Density, formation energy and volume per atom for a set of crystals of three elements

For 11 crystals of three elements, we collect here the density, formation energy and volume per atom as obtained from MACE-MPA-0 calculations carried out in MACE 0.3.16. The mean atomic mass simply reflects the formula of each crystal and is not a calculated result.

| crystal | structure | density (g/cm³) | formation energy (eV/atom) | volume per atom (Å³) | mean atomic mass (u) |
|---|---|---|---|---|---|
| ScBiO3 | R3m | 6.572 | −2.50 | 15.26 | 60 |
| Cu2GeSe3 | Cm | 5.398 | −0.21 | 22.39 | 73 |
| Mn3AlCo4 | Im-3m | 7.529 | −0.20 | 11.79 | 53 |
| BaFe2S3 | Cmcm | 4.673 | −0.98 | 20.44 | 58 |
| Si6GeSn | P-42m | 3.313 | 0.08 | 22.54 | 45 |
| NiPt2Ge2 | Amm2 | 12.783 | −0.38 | 15.44 | 119 |
| TiZnO3 | Pna2_1 | 5.155 | −2.47 | 10.39 | 32 |
| Cu5PtSn6 | C2/m | 8.623 | −0.12 | 19.66 | 102 |
| Ti3GeO8 | P3 | 2.174 | −2.82 | 21.91 | 29 |
| HgCdTe2 | P-4m2 | 6.394 | −0.34 | 36.89 | 142 |
| Ru5Si2Ge | P2/m | 9.790 | −0.35 | 13.45 | 79 |

A higher mean atomic mass generally goes along with a higher density in this set. An example of an exception is provided by Cu2GeSe3 and Mn3AlCo4. The mean atomic mass is higher for Cu2GeSe3 (73 u) than for Mn3AlCo4 (53 u), but the density is lower for Cu2GeSe3, at 5.398 g/cm³ against 7.529 g/cm³. The atoms of Cu2GeSe3 take up more room than those of Mn3AlCo4, at 22.39 Å³ against 11.79 Å³ per atom. Because density is mean atomic mass over volume per atom, this is why Cu2GeSe3 is less dense even though its atoms are heavier. Another exception is found in HgCdTe2 and Ru5Si2Ge. Here HgCdTe2 has the higher mean atomic mass, 142 u against 79 u for Ru5Si2Ge, while its density of 6.394 g/cm³ is lower than that of Ru5Si2Ge, which is 9.790 g/cm³. Although the atoms of HgCdTe2 are heavier, it is the less dense of the two because they take up more room, with a volume per atom of 36.89 Å³ against 13.45 Å³ for Ru5Si2Ge. Since density is the mean atomic mass divided by the volume per atom, this larger volume accounts for the result.